Below are the minimum direct gaps of 11 crystals of three elements. None of these numbers are measured. They come from revTPSS calculations done in VASP. Before these calculations, the structures had been relaxed with a different method, r2SCAN. Unlike the other columns, the mean atomic mass does not depend on the calculations. It is given by the formula.

```
crystal   structure  minimum direct gap (eV)  mean atomic mass (u)
Hg2Pb3S5       C2/m                    0.660                118.31
KSnAs        P6_3mc                    0.536                 77.58
Sr2PdO3        Immm                    0.687                 54.94
HfGeO4        P-4m2                    1.383                 52.52
CuRhO2         R-3m                    1.186                 49.61
BaMg2P2      I4/mmm                    1.269                 49.58
ZrTiO4       Pmc2_1                    3.217                 33.85
ZrSiO4           P2                    5.183                 30.55
Sc3GaO6          R3                    4.580                 30.06
SiGeO4         Pmmm                    3.360                 27.45
NaNO3           R3m                    2.881                 17.00
```

The mean atomic mass and the minimum direct gap broadly run in opposite directions here. A higher mean atomic mass usually means a smaller minimum direct gap, though not in every case. ZrSiO4 and NaNO3 are a case where the trend breaks. Although ZrSiO4 has the higher mean atomic mass, at 30.55 u versus 17.00 u, its minimum direct gap is larger, at 5.183 eV versus 2.881 eV. Averaged over the 8 entries that contain oxygen, the minimum direct gap is 2.810 eV, compared with 0.822 eV for the remaining ones. Of all the entries, ZrSiO4 comes out with the largest minimum direct gap (5.183 eV) and KSnAs with the smallest (0.536 eV).